The density and mean nearest-neighbour distance shown below were computed for 13 crystals of space group I4/m that contain oxygen using MACE-MPA-0 in MACE 0.3.16. Whether all of these crystals can be prepared is not something these calculations can show, and a number of them exist only on paper.

| crystal | density (g/cm³) | mean nearest-neighbour distance (Å) |
|---|---|---|
| TaFePb2O6 | 9.339 | 2.15 |
| NbRuPb2O6 | 8.768 | 2.16 |
| Sr2HfTaO6 | 7.677 | 2.17 |
| Sr2PtSeO6 | 6.835 | 2.15 |
| Sr2NiIrO6 | 6.834 | 2.09 |
| Sr2TaInO6 | 6.772 | 2.14 |
| Sr2HfNbO6 | 6.542 | 2.18 |
| Sr2TiPbO6 | 6.375 | 2.13 |
| Sr2CaWO6 | 5.720 | 2.12 |
| Sr2CuSeO6 | 5.641 | 2.02 |
| Ca2TiPbO6 | 5.499 | 2.09 |
| SnO2 | 5.350 | 2.08 |
| Mg4CdO5 | 4.570 | 2.09 |

In terms of density, the table spans from Mg4CdO5, at 4.570 g/cm³, up to TaFePb2O6, at 9.339 g/cm³. A higher density generally goes along with a larger mean nearest-neighbour distance in this set. Not every pair follows this pattern. Although TaFePb2O6 has a higher density than Sr2HfNbO6, 9.339 g/cm³ versus 6.542 g/cm³, its mean nearest-neighbour distance of 2.15 Å is smaller than that of Sr2HfNbO6, which is 2.18 Å. If we separate the 3 crystals that contain tantalum from the rest, their mean density is 7.929 g/cm³, against 6.213 g/cm³ for the others.